Below are calculated values of the longitudinal speed of sound, bulk modulus and density for 12 elemental crystals, obtained with PET-OMat-S in UPET 0.3.1.

```
crystal        longitudinal speed of sound (km/s)  bulk modulus (GPa)  density (g/cm³)
Ir (hcp)                                    4.765                 335            21.91
Ag (hcp)                                    3.456                  87            10.03
Co (fcc)                                    5.757                 169             9.00
Sb (Pm-3m)                                  3.349                  38             6.82
Zr (P6/mmm)                                 4.838                  96             6.54
As (Pm-3m)                                  4.445                  78             6.10
Te (P3_221)                                 2.567                  24             6.02
Te (P3_121)                                 2.580                  24             6.02
Ti (fcc)                                    5.349                  85             4.61
Y (P6_3/mmc)                                3.664                  34             4.57
Mg (hcp)                                    5.691                  31             1.78
Mg (P6_3/mmc)                               5.393                  29             1.77
```

The bulk modulus and the density broadly rise together: a higher bulk modulus usually comes with a higher density. Y and Te (P3_221) go against this tendency: with a bulk modulus of 34 GPa, Y exceeds Te (P3_221) (24 GPa) in this respect, yet its density, 4.57 g/cm³, is lower than that of Te (P3_221), 6.02 g/cm³. The same holds for Mg (hcp) relative to Te (P3_121), where the bulk modulus is higher for Mg (hcp) (31 GPa versus 24 GPa) while the density is lower for Mg (hcp), at 1.78 g/cm³ against 6.02 g/cm³.